## Worked example: Debye temperature, Poisson's ratio and minimum optical phonon frequency of crystals that contain titanium

Below are 10 crystals that contain titanium. For each one the Debye temperature, Poisson's ratio and minimum optical phonon frequency were calculated with MACE-MPA-0, using MACE.

```json
[
  {"crystal": "La2TiCuO6", "structure": "Fm-3m", "elastic Debye temperature (K)": 404, "Poisson's ratio": 0.374, "min. optical phonon at Γ (cm⁻¹)": -245.1},
  {"crystal": "TiNbO4", "structure": "Pnc2", "elastic Debye temperature (K)": 475, "Poisson's ratio": 0.372, "min. optical phonon at Γ (cm⁻¹)": 38.2},
  {"crystal": "TiNbCo4", "structure": "F-43m", "elastic Debye temperature (K)": 410, "Poisson's ratio": 0.351, "min. optical phonon at Γ (cm⁻¹)": 70.0},
  {"crystal": "Ti2Co3Ag", "structure": "R-3m", "elastic Debye temperature (K)": 364, "Poisson's ratio": 0.349, "min. optical phonon at Γ (cm⁻¹)": -53.1},
  {"crystal": "Ti4Al6Co7", "structure": "Im-3m", "elastic Debye temperature (K)": 446, "Poisson's ratio": 0.341, "min. optical phonon at Γ (cm⁻¹)": 48.6},
  {"crystal": "TiAl6Co", "structure": "P-6m2", "elastic Debye temperature (K)": 504, "Poisson's ratio": 0.312, "min. optical phonon at Γ (cm⁻¹)": -73.5},
  {"crystal": "Ti2Sn3O10", "structure": "Cmmm", "elastic Debye temperature (K)": 577, "Poisson's ratio": 0.285, "min. optical phonon at Γ (cm⁻¹)": 72.0},
  {"crystal": "Zr2Ti3N5", "structure": "C2/m", "elastic Debye temperature (K)": 683, "Poisson's ratio": 0.275, "min. optical phonon at Γ (cm⁻¹)": 114.2},
  {"crystal": "Ti3Nb2C2N3", "structure": "R3m", "elastic Debye temperature (K)": 759, "Poisson's ratio": 0.272, "min. optical phonon at Γ (cm⁻¹)": 77.4},
  {"crystal": "TiSiSn2O8", "structure": "P-1", "elastic Debye temperature (K)": 663, "Poisson's ratio": 0.265, "min. optical phonon at Γ (cm⁻¹)": 66.5}
]
```

The Debye temperature and the minimum optical phonon frequency mostly rise together. A crystal with a higher Debye temperature usually has a higher minimum optical phonon frequency. TiAl6Co has a higher Debye temperature than TiNbCo4 (504 K against 410 K). Yet its minimum optical phonon frequency is lower: −73.5 cm⁻¹ against 70.0 cm⁻¹. A minus sign in the frequency column marks an imaginary frequency. The table contains at least one such entry. This tells us that the structure is not stable in this form.